Table: electron affinity, band gap and ionisation energy for films with (111) faces

For 9 films with (111) faces we calculated the electron affinity, band gap and ionisation energy with LDA in CP2K, and the results are in the table below.

| crystal | crystal structure | film | electron affinity (eV) | band gap (eV) | ionisation energy (eV) |
|---|---|---|---|---|---|
| Mg2C(111) | antifluorite | 15.7 Å | 1.728 | 1.12 | 2.848 |
| Ge(111) | diamond | 6.6 Å, H-capped | 3.298 | 0.89 | 4.193 |
| Na2Te(111) | antifluorite | 4.1 Å | 2.288 | 2.22 | 4.509 |
| Si(111) | diamond | 9.4 Å, H-capped | 3.678 | 1.07 | 4.751 |
| Ag2O(111) | Pn-3m | 8.1 Å | 4.934 | 0.54 | 5.478 |
| CaCl2(111) | fluorite | 7.6 Å | 2.500 | 5.05 | 7.547 |
| Ca3Br2F4(111) | – | 9 Å, Br at the surface | 3.744 | 4.30 | 8.047 |
| CaF2(111) | – | 9 Å, F at the surface | 1.480 | 6.78 | 8.257 |
| Ca3Cl2F4(111) | – | 9 Å, Cl at the surface | 3.514 | 5.54 | 9.055 |

On the whole, the ionisation energy and the band gap go up together: a higher ionisation energy tends to come with a larger band gap. Ag2O(111) and Mg2C(111) go the other way. Although the ionisation energy of Ag2O(111) (5.478 eV) is higher than that of Mg2C(111) (2.848 eV), the band gap of Ag2O(111) (0.54 eV) is smaller than that of Mg2C(111) (1.12 eV). The highest ionisation energy in the table belongs to Ca3Cl2F4(111) (9.055 eV), the lowest ionisation energy to Mg2C(111) (2.848 eV). If we split the table, the 4 crystals that contain calcium average 8.226 eV in ionisation energy, and the remaining ones 4.356 eV.